The table below lists the band gaps of 8 crystals of space group R3m, calculated with PBEsol0 in the unnamed plane-wave code. The crystal structures were relaxed with PBEsol before these calculations. Unlike the other columns, the mean atomic mass follows from the formula alone and was not calculated.

| crystal | mean atomic mass (u) | band gap (eV) |
|---|---|---|
| CdHg4Te4Se | 150.41 | 0.5 |
| ZnHg4Te4Se | 145.71 | 0.5 |
| MgHg4Te4Se | 141.60 | 0.6 |
| BeHg4Te4Se | 140.07 | 0.6 |
| Ga3In2P5 | 59.37 | 2.3 |
| TiSi4C5 | 22.03 | 2.5 |
| Si4SnC5 | 29.11 | 2.6 |
| MgZn4O5 | 36.58 | 3.3 |

Taking only the 4 crystals that contain selenium, the mean band gap comes to 0.6 eV. The remaining crystals give 2.7 eV. Crystals with a larger band gap mostly have a lower mean atomic mass. One case against the tendency: MgZn4O5, with a larger band gap than TiSi4C5 (3.3 eV against 2.5 eV), has a mean atomic mass of 36.58 u, which is higher than the 22.03 u of TiSi4C5.